# Calculated density and volume per atom for crystals that contain cobalt

The values below were calculated, not measured. They cover density and volume per atom for 9 crystals that contain cobalt and were obtained with PBE in GPAW. The mean atomic mass came from the formula, not from the calculations.

```
crystal	structure	density (g/cm³)	volume per atom (Å³)	mean atomic mass (u)
CoNiSi4	P4/nmm	4.9	13.095	38
AlCo3C	Pm-3m	6.9	10.374	43
SrCoO2	P4/mmm	5.6	13.355	45
VCoSi	Pnma	6.3	12.122	46
Al3GaCo4	Im-3m	6.8	11.766	48
TiCo4Mo	F-43m	8.7	12.131	63
CoWSi2	P4/mmm	9.8	12.662	75
Co3Ni3WMo	P3m1	11.2	11.738	79
CoCu5Sn6	P-3m1	8.0	18.832	91
```

The density ranged from 4.9 g/cm³ for CoNiSi4 to 11.2 g/cm³ for Co3Ni3WMo. A tendency showed between density and mean atomic mass: the two mostly rose together. AlCo3C and VCoSi did not fit the tendency. AlCo3C had the higher density, 6.9 g/cm³ against 6.3 g/cm³, and still the lower mean atomic mass, 43 u against 46 u. Compared with AlCo3C, the crystal VCoSi had the heavier atoms and still the lower density. This followed from density being mean atomic mass over volume per atom: the atoms of VCoSi took up 12.122 Å³ each and those of AlCo3C 10.374 Å³.